# Table of change in volume per atom and distance to the site's neighbours for point defects in crystals that contain tungsten

The following 8 point defects in crystals that contain tungsten are shown with change in volume per atom and distance to the site's neighbours. The calculations used LDA and were run in the unnamed plane-wave code.

| crystal | crystal structure | defect | change in volume (%) | mean distance to neighbours (Å) |
|---|---|---|---|---|
| WO3 | P4/ncc | 12.5% In | 7.41 | 2.04 |
| WMo2C3 | P-6m2 | V-doped, cell of 24 atoms | -1.07 | 2.15 |
| WMoN2 | P3m1 | 6.25% O | 0.25 | 2.19 |
| WSiC2 | P6_3mc | 5.56% Bi | 1.50 | 2.25 |
| WMo3N4 | P3m1 | 12.5% O | 1.29 | 2.33 |
| WB | I4_1/amd | 12.5% Ta | 0.87 | 2.35 |
| TiTaW2Mo4 | R-3m | Mn-doped, cell of 32 atoms | -0.73 | 2.66 |
| WSiGe | Cmmm | Ga-doped, cell of 36 atoms | 0.38 | 2.67 |

The distance to the site's neighbours is largest for Ga-doped WSiGe (2.67 Å) and smallest for WO3 with 12.5% In (2.04 Å). Sorting these crystals by distance to the site's neighbours gives no clear order in change in volume per atom.